### Net spin moments per atom of crystals that contain copper

For 10 crystals that contain copper, net spin moments per atom were calculated with PBEsol using SIESTA 5.4.2. The results are tabulated below. The crystal structures were relaxed beforehand with PBE. Mean atomic masses follow from the chemical formulas and are not results of the calculations.

```
crystal,mean atomic mass (u),net moment per atom (μB)
Mn3Cu3Sn2 (P-6m2),74.1,1.02
MnCoNiCu (P4mm),59.0,0.93
Co2Cu3 (R-3m),61.7,0.64
Ni5Cu (Cm),59.5,0.49
AlInCo2Cu2 (P-6m2),64.5,0.32
AlCo2Cu2 (I4/mmm),54.4,0.29
Ti4CoNiCu2 (P4mm),54.5,0.12
Ni2Cu3 (Immm),61.6,0.10
Al3In2CuO8 (Cm),35.9,0.01
NiCu5O8 (R-3m),36.0,0.00
```

In most cases, the net spin moment per atom increases as the mean atomic mass does. AlInCo2Cu2 departs from this. Its mean atomic mass is higher than that of MnCoNiCu (64.5 u against 59.0 u), yet its net spin moment per atom is smaller (0.32 μB against 0.93 μB). For Co2Cu3 and Ni2Cu3, the mean atomic mass is nearly equal (61.7 u, 61.6 u), whereas the net spin moment per atom is clearly not (0.64 μB, 0.10 μB).